Results on change in volume per atom and distance to the site's neighbours for arsenic-doped crystals

So far, 17 arsenic-doped crystals have been calculated with LDA in CP2K, and their change in volume per atom and distance to the site's neighbours are listed in the table.

| crystal | crystal structure | defect | change in volume (%) | mean distance to neighbours (Å) |
|---|---|---|---|---|
| CdHg2Te3 | P3m1 | As-doped, cell of 24 atoms | -2.161 | 2.56 |
| MoSnSe4 | P-6m2 | As-doped, cell of 24 atoms | -1.977 | 2.57 |
| Ge2Sb2Te5 | P-3m1 | As-doped, cell of 36 atoms | -1.795 | 2.73 |
| Te | P3_121 | As-doped, cell of 27 atoms | -1.770 | 2.73 |
| HgZnTe2 | P3m1 | As-doped, cell of 36 atoms | -1.761 | 2.44 |
| GeBi2Te2Se2 | R3m | As-doped, cell of 28 atoms | -1.240 | 2.98 |
| BiTe | P-3m1 | As-doped, cell of 36 atoms | -1.215 | 2.97 |
| Si3Ge2Sn | P3m1 | As-doped, +1% biaxial strain in the (0001) plane, cell of 24 atoms | -0.630 | 2.48 |
| Mo2Se3S | P3m1 | As-doped, cell of 24 atoms | -0.326 | 2.51 |
| Si5C3 | Pm | As-doped, cell of 32 atoms | 0.112 | 1.93 |
| Si5Sn | P3m1 | As-doped, cell of 24 atoms | 0.336 | 2.51 |
| GaAlP2 | R3m | As-doped, +4.5% biaxial strain in the (0001) plane, cell of 28 atoms | 0.390 | 2.48 |
| Si5GeSn2 | R3m | As-doped, cell of 48 atoms | 0.578 | 2.54 |
| Si | R-3 | As-doped, cell of 32 atoms | 0.608 | 2.44 |
| GaP | zinc blende | As-doped, cell of 32 atoms | 0.702 | 2.41 |
| P | Cmce | As-doped, cell of 24 atoms | 0.879 | 2.36 |
| Ga3P2N | P3m1 | As-doped, cell of 24 atoms | 4.941 | 2.42 |

Looking across the table, distance to the site's neighbours tends to fall as change in volume per atom rises, although the trend is not strict. The trend does not hold for As-doped Si5GeSn2 and As-doped HgZnTe2. Although As-doped Si5GeSn2 has the larger change in volume per atom (0.578 % against -1.761 %), its distance to the site's neighbours is larger: 2.54 Å against 2.44 Å. One more exception appears for As-doped GeBi2Te2Se2 and As-doped CdHg2Te3. Even though As-doped GeBi2Te2Se2 has the larger change in volume per atom, -1.240 % versus -2.161 % for As-doped CdHg2Te3, the distance to the site's neighbours of As-doped GeBi2Te2Se2 is larger, with 2.98 Å versus 2.56 Å.